A table of work function, density of states at the Fermi level, mean nearest-neighbour distance and surface energy for films that contain titanium

Each row of the table below is one of 8 films that contain titanium. The columns give the work function, density of states at the Fermi level, mean nearest-neighbour distance and surface energy, which we calculated with r2SCAN in the unnamed plane-wave code.

| crystal | crystal structure | film | work function (eV) | DOS at the Fermi level (states/eV per atom) | mean nearest-neighbour distance (Å) | surface energy (J/m²) |
|---|---|---|---|---|---|---|
| Ti3Ag(111) | Cu3Au type | 9.3 Å | 4.2 | 1.757 | 2.83 | 1.8 |
| Ti2NiSn(100) | Ama2 | 4.6 Å | 4.3 | 1.395 | 2.46 | 1.4 |
| TiSi2(010) | Immm | 5.1 Å | 4.3 | 0.743 | 2.58 | 1.9 |
| MgTiTlAg(110) | F-43m | 12.0 Å | 4.2 | 0.727 | 2.84 | 0.9 |
| Ti2N(101) | I4_1/amd | 11.2 Å | 2.8 | 0.689 | 2.01 | 2.6 |
| TiN(110) | rock salt | 4.5 Å | 3.1 | 0.484 | 2.05 | 3.1 |
| ZrTi2N3(010) | Immm | 8.8 Å | 2.5 | 0.428 | 2.09 | 1.5 |
| TiWO4(100) | P-42_1m | 9.6 Å | 4.9 | 0.338 | 1.89 | 1.1 |

When we sorted the crystals by mean nearest-neighbour distance, the density of states at the Fermi level mostly rose along with it: where the mean nearest-neighbour distance was larger, the density of states at the Fermi level was usually higher too. The trend did not hold for every pair. MgTiTlAg(110) had the larger mean nearest-neighbour distance (2.84 Å against 2.46 Å), yet its density of states at the Fermi level (0.727 states/eV per atom) was lower than that of Ti2NiSn(100) (1.395 states/eV per atom). Looking down the density of states at the Fermi level column, we found the largest value for Ti3Ag(111) (1.757 states/eV per atom) and the smallest for TiWO4(100) (0.338 states/eV per atom).